### Computed effective electron mass and Debye temperature across crystals that contain calcium

Below are the effective electron mass and Debye temperature of 19 crystals that contain calcium. All values come from PBEsol calculations run in VASP 6.6.1.

| crystal | structure | electron mass (mₑ) | elastic Debye temperature (K) |
|---|---|---|---|
| CaWO4 | I4_1/a | 3.4 | 307.2 |
| SrCaC2O6 | R-3 | 1.6 | 414.2 |
| Na3CaYTe4 | P-43m | 0.9 | 132.1 |
| CaCS3 | R-3c | 0.8 | 276.2 |
| Ca2NCl | R-3m | 0.6 | 473.6 |
| SrCaO2 | P-3m1 | 0.6 | 521.8 |
| CaSeO4 | I4_1/a | 0.5 | 453.6 |
| CaTiO3 | cubic perovskite | 0.5 | 776.9 |
| Ca4SeO3 | Pm-3m | 0.5 | 519.8 |
| CaMg2Hg3O6 | C2/m | 0.5 | 251.9 |
| Ca3SbCl3 | Pm-3m | 0.4 | 302.1 |
| CaTeO4 | I4_1/a | 0.4 | 358.6 |
| CaY2Se4 | P2/m | 0.4 | 277.1 |
| SrCaZnN2 | Cmcm | 0.4 | 396.1 |
| CaMg3S4 | Pm-3m | 0.3 | 533.5 |
| CaTe | rock salt | 0.3 | 250.2 |
| CaMgSe2 | P4/mmm | 0.3 | 353.2 |
| CaAg2GeO4 | I-42m | 0.2 | 173.4 |
| CaMgInAgSe4 | I-4 | 0.2 | 154.8 |

As far as this table goes, knowing the Debye temperature says little about the effective electron mass. The 3 crystals that contain tellurium have a mean Debye temperature of 247.0 K, and the others one of 386.6 K.